The following values are calculated, not measured: shear modulus and longitudinal speed of sound for 10 crystals of four elements, obtained with MACE-MPA-0 in MACE 0.3.16.

| crystal | shear modulus (GPa) | longitudinal speed of sound (km/s) |
|---|---|---|
| MgAl4CdO8 (F-43m) | 74 | 7.99 |
| TiNbVN3 (P3m1) | 124 | 7.99 |
| HfSiSn2O8 (Pmmm) | 96 | 6.92 |
| AlGaInN3 (Imm2) | 80 | 6.86 |
| Y2TaNbO8 (C2) | 63 | 5.98 |
| MnCoNi9Pt (P4mm) | 98 | 5.79 |
| FeNi2Pd2Pt (C2) | 79 | 5.02 |
| InCuSnO4 (Imma) | 27 | 4.76 |
| Al4Ni3Cu3Ag2 (P3m1) | 28 | 4.68 |
| Be2GeSnSb4 (I-4) | 25 | 4.15 |

Crystals with a higher longitudinal speed of sound tend to have a higher shear modulus as well, although the trend is not strict. Compare MgAl4CdO8 with MnCoNi9Pt. The longitudinal speed of sound is 7.99 km/s for MgAl4CdO8 and 5.79 km/s for MnCoNi9Pt, so it is higher for MgAl4CdO8, yet the shear modulus of MgAl4CdO8, 74 GPa, is lower than the 98 GPa of MnCoNi9Pt. Of the crystals listed, TiNbVN3 has the highest shear modulus, at 124 GPa, while Be2GeSnSb4 has the lowest, at 25 GPa. Some of the crystals considered exist only on paper, and calculations of this type do not indicate which of them can be made.